# Minimum direct gaps in crystals of three elements

This table gives calculated values of the minimum direct gaps for 7 crystals of three elements. The calculations were carried out with PBEsol in PySCF 2.15.1. The mean atomic mass is not a result of the calculations. It follows directly from the chemical formula.

| crystal | structure | mean atomic mass (u) | minimum direct gap (eV) |
|---|---|---|---|
| CdHgS2 | Pmn2_1 | 94.28 | 0.178 |
| Cs2TiCl6 | Fm-3m | 58.49 | 2.238 |
| Si5GeN8 | Pm | 23.22 | 4.209 |
| ScAlN2 | P3m1 | 24.99 | 3.232 |
| NaLi2Sb | Heusler | 39.66 | 1.650 |
| YHSe | P-6m2 | 56.30 | 1.720 |
| Al2InSb3 | P3m1 | 89.01 | 0.682 |

Of all the entries, CdHgS2 shows the smallest minimum direct gap and Si5GeN8 the largest, with values of 0.178 eV and 4.209 eV respectively. As a rule, though not without exceptions, the crystals whose mean atomic mass is higher are those whose minimum direct gap is smaller. The comparison of Cs2TiCl6 with NaLi2Sb runs against this pattern. Although Cs2TiCl6 has a higher mean atomic mass (58.49 u versus 39.66 u), its minimum direct gap of 2.238 eV is larger than that of NaLi2Sb (1.650 eV).